For 12 point defects in crystals that contain hydrogen, the table gives the density of states near the Fermi level, maximum shift of a host atom and outward shift of the neighbours calculated with PBEsol in VASP 6.6.1.

```
crystal   crystal structure                                                              defect  DOS within 0.4 eV of the Fermi level (states/eV per atom)  max. shift of a host atom (Å)  mean outward shift of neighbours (Å)
AlFe3H                Pm-3m                                        Fe vacancy, cell of 39 atoms                                                       0.74                            0.4                                  -0.4
BaAlAgH6              F-43m                                        Al vacancy, cell of 35 atoms                                                       0.14                            0.3                                   0.3
SrTiCuH6              F-43m                                 Ti-on-Sr antisite, cell of 36 atoms                                                       0.32                            0.3                                   0.1
InBiH6               P4/mmm                                        Bi vacancy, cell of 31 atoms                                                       0.10                            0.2                                   0.2
Ni2HN                 P-4m2                                         N vacancy, cell of 31 atoms                                                       0.45                            0.2                                  -0.2
K2PdH4               I4/mmm                           H vacancy (2-fold site), cell of 34 atoms                                                       0.19                            0.2                                   0.1
LuH2               fluorite                                        Lu vacancy, cell of 23 atoms                                                       0.18                            0.1                                   0.1
MgNiH2               P4/mmm  H vacancy, +1% biaxial strain in the (001) plane, cell of 31 atoms                                                       0.18                            0.1                                   0.0
SrGa2H2               P-3m1                                        Sr vacancy, cell of 39 atoms                                                       0.15                            0.1                                   0.1
TiH2               fluorite                                        Ti vacancy, cell of 47 atoms                                                       0.41                            0.0                                   0.0
TiNbH4                 R-3m                           H vacancy (4-fold site), cell of 23 atoms                                                       0.42                            0.0                                   0.0
NiH               rock salt                                         H vacancy, cell of 31 atoms                                                       0.54                            0.0                                   0.0
```

As a rule, a higher density of states near the Fermi level goes with a smaller outward shift of the neighbours in this table, though not in every case. Not every pair follows this. For the Ti-on-Sr antisite in SrTiCuH6, the density of states near the Fermi level is higher than for the H vacancy in MgNiH2 (0.32 states/eV per atom against 0.18 states/eV per atom), but the outward shift of the neighbours is larger (0.1 Å against 0.0 Å). Density of states near the Fermi level ranges from 0.10 states/eV per atom for the Bi vacancy in InBiH6 to 0.74 states/eV per atom for the Fe vacancy in AlFe3H.